Electron affinity, surface energy and minimum direct gap in films with (11-20) faces that contain selenium

The electron affinity, surface energy and minimum direct gap of 12 films with (11-20) faces that contain selenium were calculated with PBE, using GPAW 26.7.0, and are collected in the table.

```
crystal           crystal structure   film  electron affinity (eV)  surface energy (J/m²)  minimum direct gap (eV)
Li4SeS(11-20)                  R-3m  8.3 Å                   1.967                  0.440                      3.3
Mg3Se2S(11-20)                 P3m1  8.3 Å                   3.389                  0.458                      2.9
Zn2TeSe(11-20)                  R3m  4.2 Å                   3.272                  0.184                      2.4
MgCdSeS(11-20)                 P3m1  6.3 Å                   3.727                  0.375                      2.3
ZnHgSe2(11-20)                 P3m1  8.5 Å                   4.443                  0.124                      1.2
Li3LaSeC(11-20)                P3m1  8.1 Å                   2.099                  0.484                      1.1
ZrCdSeC(11-20)                 P3m1  6.0 Å                   2.532                  0.405                      1.1
KIn2AgSe2(11-20)              P-3m1  4.1 Å                   3.373                  0.225                      1.0
AgSbTeSe(11-20)                P3m1  8.5 Å                   4.211                  0.193                      0.9
GeSnTeSe(11-20)                 R3m  6.3 Å                   4.176                  0.313                      0.9
Hg2TeSe(11-20)                 P3m1  9.1 Å                   4.533                  0.073                      0.8
InCuSeS(11-20)                  R3m  8.0 Å                   4.428                  0.273                      0.4
```

Among the entries, the highest surface energy belongs to Li3LaSeC(11-20), at 0.484 J/m², and the lowest to Hg2TeSe(11-20), at 0.073 J/m². Across the table, electron affinity and surface energy tend to run in opposite directions: crystals with a larger electron affinity mostly have a lower surface energy. GeSnTeSe(11-20) and Zn2TeSe(11-20) run counter to this trend. The electron affinity is 4.176 eV for GeSnTeSe(11-20) and 3.272 eV for Zn2TeSe(11-20), whereas the surface energy is 0.313 J/m² and 0.184 J/m², so that the surface energy of GeSnTeSe(11-20) is higher despite its larger electron affinity. For Mg3Se2S(11-20) and KIn2AgSe2(11-20), the electron affinity is almost the same (3.389 eV versus 3.373 eV), whereas the surface energy differs distinctly (0.458 J/m² versus 0.225 J/m²). The 4 crystals that contain tellurium have a mean surface energy of 0.191 J/m², the others one of 0.348 J/m².